**Calculated maximum gap near the Fermi level, outward shift of the neighbours, maximum shift of a host atom and defect formation energy for oxygen vacancies**

For 18 oxygen vacancies, the maximum gap near the Fermi level, outward shift of the neighbours, maximum shift of a host atom and defect formation energy were computed at the r2SCAN level with the unnamed code. The values are given in the table.

```
crystal	crystal structure	defect	max. gap near the Fermi level (eV)	mean outward shift of neighbours (Å)	max. shift of a host atom (Å)	defect formation energy (eV)
GaCuO2	P6_3/mmc	O vacancy, cell of 31 atoms	1.66	-0.13	0.366	5.1
BaO2	Pnma	O vacancy (site 2 of 2), cell of 23 atoms	3.85	-0.29	0.303	0.7
WO3	P4/nmm	O vacancy (next to 1 W), cell of 31 atoms	1.11	0.44	0.436	1.2
K3NbO8	I-42m	O vacancy (5-fold site), cell of 23 atoms	3.23	-0.61	0.610	-0.1
ZrHfTi2O8	Cm	O vacancy (site 2 of 8), cell of 35 atoms	2.71	0.01	0.134	6.0
Mg2ZnCdO4	Pmm2	O vacancy (site 2 of 4), cell of 31 atoms	2.41	-0.02	0.356	5.5
MgZnO2	P3m1	O vacancy (site 5 of 6), cell of 47 atoms	1.19	-0.03	0.121	5.8
InGaZnO4	R3m	O vacancy (next to 1 Ga and 3 Zn), cell of 27 atoms	1.07	-0.11	0.206	4.7
Si6GeSnO16	C2	O vacancy (site 2 of 8), cell of 23 atoms	4.22	-0.35	0.981	5.4
SiO2	P4_2/mnm	O vacancy, cell of 23 atoms	4.27	-0.04	0.080	2.6
ZnCdC2O6	R-3	O vacancy, cell of 39 atoms	3.41	-0.11	0.533	4.5
MnAl2O4	spinel	O vacancy, cell of 55 atoms	2.63	-0.07	0.333	6.4
ScGaO3	Cm	O vacancy (next to 1 Ga and 2 Sc), cell of 29 atoms	2.30	-0.19	0.276	5.7
YTaSi2O8	I-4m2	O vacancy (site 1 of 2), cell of 35 atoms	2.05	-0.15	0.156	6.1
AlGa3O6	R3	O vacancy (site 2 of 2), cell of 39 atoms	3.12	-0.07	0.468	5.7
Ba2TiPbO6	P4mm	O vacancy (6-fold site), cell of 39 atoms	1.49	-0.10	0.338	2.4
ZnO	P4_2/mnm	O vacancy, +3% biaxial strain in the (001) plane, cell of 31 atoms	1.92	-0.15	0.235	4.2
AlGaO3	R32	O vacancy (site 1 of 2), cell of 39 atoms	3.90	-0.10	0.331	5.4
```

Within this set of crystals, the outward shift of the neighbours showed no clear dependence on the maximum gap near the Fermi level. Averaged over the 3 crystals that contain silicon, the maximum gap near the Fermi level was 3.51 eV. The remaining crystals averaged 2.40 eV.

The defects considered carried no charge, and their energies were given relative to the pure elements with which atoms were exchanged.